# Crystals of space group R3m: computed maximum zone-centre phonon frequency without LO shift and volume per atom

Below you find the maximum zone-centre phonon frequency without LO shift and volume per atom for 9 crystals of space group R3m. The numbers are calculated values. We used PET-OMAD-S in UPET.

```
crystal     max. phonon at Γ, no LO shift (cm⁻¹)  volume per atom (Å³)
Mo2Si5C7                                   864.5                10.957
HfVWC2                                     678.2                11.792
B5Sb4As                                    648.2                16.973
LiCSN                                     2178.5                20.227
Ga4SbP3                                    359.6                21.978
Ge2Pb5C3                                   525.8                22.775
MgIrAs2                                    266.3                23.170
Mg4SnTe4Se                                 262.7                25.774
GaSbAsP                                    341.5                26.596
```

GaSbAsP has the largest volume per atom in the table, at 26.596 Å³. Mo2Si5C7 has the smallest volume per atom, at 10.957 Å³. Crystals with a higher maximum zone-centre phonon frequency without LO shift tend to have a smaller volume per atom. Take LiCSN and HfVWC2. The maximum zone-centre phonon frequency without LO shift of LiCSN is higher, 2178.5 cm⁻¹ against 678.2 cm⁻¹. But its volume per atom is larger, 20.227 Å³ against 11.792 Å³. Among the crystals that contain carbon, 4 in all, the mean volume per atom is 16.438 Å³. Among the others it is 22.898 Å³.